### Fermi velocity, density, density of states near the Fermi level and volume per atom of crystals that contain antimony

Here we have 10 crystals that contain antimony, and for each one the table lists the Fermi velocity, density, density of states near the Fermi level and volume per atom, which we calculated with PBEsol in VASP 6.6.1.

```
crystal     structure  mean Fermi velocity (×10⁵ m/s)  density (g/cm³)  DOS within 0.2 eV of the Fermi level (states/eV per atom)  volume per atom (Å³)
ErSb        rock salt                            0.76            8.333                                                       3.95                  28.8
Al2SbCl          R-3m                            5.01            3.774                                                       0.56                  23.2
AgSbS2           Pmmm                            5.49            5.139                                                       0.51                  23.7
Cu3Sb           Fm-3m                            6.55            8.965                                                       0.32                  14.5
GaInSbN          Pmm2                            7.53            6.405                                                       0.28                  20.8
In2SbP         P4/mmm                            7.54            6.570                                                       0.57                  24.2
Pd2BiSb         P-6m2                            7.81           10.660                                                       0.49                  21.2
AlBSb2             Cm                            8.10            6.084                                                       0.32                  19.2
Ir2Sb    antifluorite                            9.90           15.533                                                       0.33                  18.0
InSb          WC type                           11.50            7.556                                                       0.48                  26.0
```

- Among these crystals, ErSb has the largest volume per atom, 28.8 Å³, while Cu3Sb has the smallest, 14.5 Å³.
- If you sort by volume per atom, you'll see that the density of states near the Fermi level mostly goes up along with it, so a larger volume per atom tends to come with a higher density of states near the Fermi level.
- If you compare InSb with Al2SbCl, it goes against the trend. InSb has the larger volume per atom (26.0 Å³ against 23.2 Å³), and still its density of states near the Fermi level (0.48 states/eV per atom) is lower than that of Al2SbCl (0.56 states/eV per atom).
- Likewise for GaInSbN and Ir2Sb: GaInSbN comes with the larger volume per atom (20.8 Å³ versus 18.0 Å³), and still the density of states near the Fermi level of GaInSbN is lower than that of Ir2Sb, 0.28 states/eV per atom as opposed to 0.33 states/eV per atom.